**Arsenic-doped crystals that contain ruthenium: change in volume per atom and distance to the site's neighbours**

What follows are calculated change in volume per atom and distance to the site's neighbours for 8 arsenic-doped crystals that contain ruthenium. I did the calculations in the unnamed code at the PBEsol level.

```
crystal,crystal structure,defect,change in volume (%),mean distance to neighbours (Å)
SrRuP2O8,C2/m,"As-doped, cell of 36 atoms",1.28,1.71
Ru,hcp,"As-doped, cell of 36 atoms",0.29,2.70
Co3RuSi4,R3,"As-doped, cell of 32 atoms",0.74,2.62
AlRu,CsCl type,"As-doped, cell of 32 atoms",0.94,2.71
RuO2,P4_2/mnm,"As-doped, cell of 24 atoms",-0.57,1.91
RuWSi,P-62m,"As-doped, cell of 27 atoms",0.59,2.34
RuTeSe,Pmn2_1,"As-doped, cell of 24 atoms",-0.13,2.52
ThRu2Ge2,I4/mmm,"As-doped, cell of 25 atoms",-0.05,2.45
```

I get the largest distance to the site's neighbours for As-doped AlRu (2.71 Å) and the smallest distance to the site's neighbours for As-doped SrRuP2O8 (1.71 Å). I can't find any clear relation between distance to the site's neighbours and change in volume per atom in this table.